**Crystals of space group P-6m2 that contain iodine: formation energy, density and lattice parameter a**

The table below lists formation energy, density and lattice parameter a for 13 crystals of space group P-6m2 that contain iodine, all calculated with PET-OMat-S in UPET 0.3.1.

| crystal | formation energy (eV/atom) | density (g/cm³) | a (Å) |
|---|---|---|---|
| Ni2AsI | −0.02 | 7.4 | 3.7226 |
| Ti2PI | −0.68 | 5.6 | 3.5204 |
| Fe2PI | 0.06 | 6.5 | 3.5577 |
| La2Co2I | −0.66 | 6.8 | 4.0652 |
| Ti4P2IBr | −0.78 | 5.3 | 3.4615 |
| Ni2PI | −0.06 | 6.8 | 3.5348 |
| ScV2IN2 | −0.76 | 5.9 | 3.1623 |
| Co2PI | 0.00 | 7.2 | 3.3993 |
| Na3I2Br | −1.44 | 3.4 | 4.4108 |
| Sc2Ni2I3N3 | −0.02 | 5.5 | 3.8364 |
| Cd2AsI | −0.17 | 6.3 | 4.1781 |
| Mn2PI | −0.07 | 5.8 | 3.6632 |
| La2Cu2I | −0.65 | 6.4 | 4.2659 |

The lattice parameter a of Na3I2Br is largest in the table at 4.4108 Å, while that of ScV2IN2 is smallest at 3.1623 Å. We see no clear connection between density and lattice parameter a for these crystals. Mean lattice parameter a: 3.5228 Å for the 6 crystals that contain phosphorus, 3.9488 Å for all others.